Here we look at 6 crystals of space group Cm. For each one, the maximum zone-centre phonon frequency without LO shift, band gap, minimum optical phonon frequency and density were calculated with LDA, using CP2K.

| crystal | max. phonon at Γ, no LO shift (cm⁻¹) | band gap (eV) | min. optical phonon at Γ (cm⁻¹) | density (g/cm³) |
|---|---|---|---|---|
| AlCuBr2Cl2 | 373.1 | 1.4 | 55.70 | 4.043 |
| Al4SbAs3 | 368.1 | 1.1 | 61.71 | 3.972 |
| Sb4TeSe5 | 200.3 | 0.4 | 49.40 | 6.289 |
| Ti2As3P2Cl3 | 487.6 | 0.0 | -46.36 | 4.109 |
| BiSbSe3 | 205.0 | 0.0 | 35.66 | 7.200 |
| Ga3InSb3As | 248.2 | 0.0 | 37.68 | 5.724 |

The density ranges from 3.972 g/cm³ for Al4SbAs3 up to 7.200 g/cm³ for BiSbSe3. The density and the maximum zone-centre phonon frequency without LO shift tend to move in opposite directions in this table, although not without exception. Compare Ti2As3P2Cl3 with Al4SbAs3. Although Ti2As3P2Cl3 has the higher density of the two (4.109 g/cm³ and 3.972 g/cm³), its maximum zone-centre phonon frequency without LO shift of 487.6 cm⁻¹ is higher than the 368.1 cm⁻¹ of Al4SbAs3. The mean density is 4.602 g/cm³ for the 3 crystals that contain arsenic, and 5.844 g/cm³ for those that do not. Band gaps calculated with LDA are usually smaller than measured ones. As a rule, LDA gives volumes a little below the measured ones, and therefore densities a little above them. The phonon frequencies are given in the table, and negative entries deserve a closer look. Each one stands for an imaginary frequency, and the presence of such a frequency means the structure is not stable in this form. A calculation like this says nothing about whether all of these crystals can be made. Some exist only on paper.